## Volume per atom and formation energy for a set of crystals that contain sodium

This table holds the volume per atom and formation energy that I calculated for 10 crystals that contain sodium. The calculations were done with PW91 in VASP. Unlike the other values, the mean atomic mass follows from the formula alone.

| crystal | mean atomic mass (u) | volume per atom (Å³) | formation energy (eV/atom) |
|---|---|---|---|
| NaTiO3 (P4mm) | 23.8 | 13.64 | -2.271 |
| Na3LiI4 (P-43m) | 72.9 | 42.50 | -1.350 |
| NaPt3B (P6/mmm) | 123.8 | 15.23 | -0.450 |
| Na2F (CdI2 type) | 21.7 | 20.13 | -1.745 |
| Na3AuO (Pm-3m) | 56.4 | 19.65 | -0.889 |
| Na2NbZnO4 (P-6m2) | 33.5 | 14.41 | -1.822 |
| NaLiTaNbO6 (R3) | 40.0 | 11.66 | -2.701 |
| NaF (rock salt) | 21.0 | 12.92 | -2.760 |
| NaAuBr3 (C2/m) | 91.9 | 31.99 | -0.816 |
| NaAlGe (P4/nmm) | 40.9 | 21.77 | -0.221 |

Sorting by mean atomic mass shows a tendency: the crystals with a higher mean atomic mass mostly have a higher formation energy. NaLiTaNbO6 and Na2F are an exception. NaLiTaNbO6 has the higher mean atomic mass (40.0 u against 21.7 u). Yet its formation energy is lower, at -2.701 eV/atom against -1.745 eV/atom. The largest value of formation energy in this set, -0.221 eV/atom, is that of NaAlGe. The smallest, -2.760 eV/atom, is that of NaF.